# Calculated density, band gap and volume per atom of crystals of space group R3

The table lists 6 crystals of space group R3 with their density, band gap and volume per atom. All values come from PBE+U calculations run in VASP.

```
crystal    density (g/cm³)  band gap (eV)  volume per atom (Å³)
Mg2SiGeO6             4.25          4.298                   9.6
Mg2ZrSiO6             4.28          4.650                  10.2
Zn2SiSnO6             6.00          2.483                  10.3
CoSbO3                6.20          0.000                  12.2
NiSbO3                6.34          1.696                  12.0
HfZn2SiO6             7.02          3.777                  10.3
```

- In the table, CoSbO3 has the largest volume per atom. That value is 12.2 Å³. At the other end sits Mg2SiGeO6, with 9.6 Å³.
- The band gap and the volume per atom tend to go opposite ways. A larger band gap usually comes with a smaller volume per atom. There can be exceptions.
- Compare Mg2ZrSiO6 with Mg2SiGeO6. The band gap is 4.650 eV for Mg2ZrSiO6 and 4.298 eV for Mg2SiGeO6. The volume per atom is 10.2 Å³ for Mg2ZrSiO6 and 9.6 Å³ for Mg2SiGeO6. So here the trend breaks, since the volume per atom of Mg2ZrSiO6 is larger.